Crystals of space group Cm: densities of states near the Fermi level

I calculated the densities of states near the Fermi level of 13 crystals of space group Cm with r2SCAN+rVV10 in VASP, and the results are in the table below. The structures used here come from an earlier relaxation with PBE+D3(BJ), not with the method used for these values. I added the mean atomic mass for comparison. It comes from the formula, not from the calculations.

```
crystal,DOS within 0.2 eV of the Fermi level (states/eV per atom),mean atomic mass (u)
TaMoSe2S2,0.462,83.2
ReMoSe4,0.396,99.7
TaNbS2O2,0.386,61.7
TaWS4,0.379,82.2
InBSbN,0.320,65.3
NbW2S6,0.313,72.5
Hf2TaSe4S2,0.293,102.0
As2P5Cl3,0.211,41.1
ZrPdWS6,0.180,63.8
TaSbS4,0.180,71.8
Ta2PdSe2S4,0.143,83.8
NbAsS4,0.126,49.3
HgPBr,0.086,103.8
```

The density of states near the Fermi level ranges from 0.086 states/eV per atom for HgPBr to 0.462 states/eV per atom for TaMoSe2S2. The mean atomic mass does not follow the density of states near the Fermi level in any obvious pattern here.